**Calculated Young's modulus and elastic constant C33 for crystals that contain tantalum**

The table lists the Young's modulus and elastic constant C33 of 17 crystals that contain tantalum. All values were calculated with PBEsol in SIESTA. It cannot be concluded from calculations of this kind that every crystal listed can be made. Some of them exist only on paper.

| crystal | Young's modulus (GPa) | C33 (GPa) |
|---|---|---|
| KTaO2 (P6_3/mmc) | 257.0 | 306.6 |
| ScTaSi2O8 (I-4m2) | 286.7 | 486.5 |
| TiTaRu2 (P4/mmm) | 218.7 | 321.0 |
| TaNbAg2O6 (R-3) | 123.3 | 264.6 |
| TaCu (P4/mmm) | 181.8 | 287.5 |
| TaP (I4_1md) | 309.1 | 305.4 |
| TaS (I4_1md) | 267.7 | 304.9 |
| TaN (WC type) | 624.2 | 871.4 |
| TaB2 (P6/mmm) | 521.0 | 490.8 |
| LiTaO3 (R3c) | 217.9 | 266.3 |
| Li2TaSbO6 (R3) | 239.8 | 268.0 |
| TaTe4 (P4/mcc) | 46.1 | 86.6 |
| Sr2LaTaO6 (R-3) | 120.6 | 184.4 |
| TaCo2Rh (P4/mmm) | 390.7 | 413.3 |
| Ba2TaAlO6 (P4/mmm) | 288.9 | 243.6 |
| Ba2ZrTaO6 (P4/mmm) | 253.1 | 351.5 |
| LiTaO3 (R-3) | 112.0 | 117.0 |

At the top of the range in elastic constant C33 stands TaN, with 871.4 GPa. At the bottom stands TaTe4, with 86.6 GPa. In most cases, a higher elastic constant C33 goes with a higher Young's modulus. Exceptions may occur. One exception is TiTaRu2 compared with Ba2TaAlO6: TiTaRu2 has the higher elastic constant C33 of the two (321.0 GPa against 243.6 GPa), yet its Young's modulus is lower (218.7 GPa against 288.9 GPa).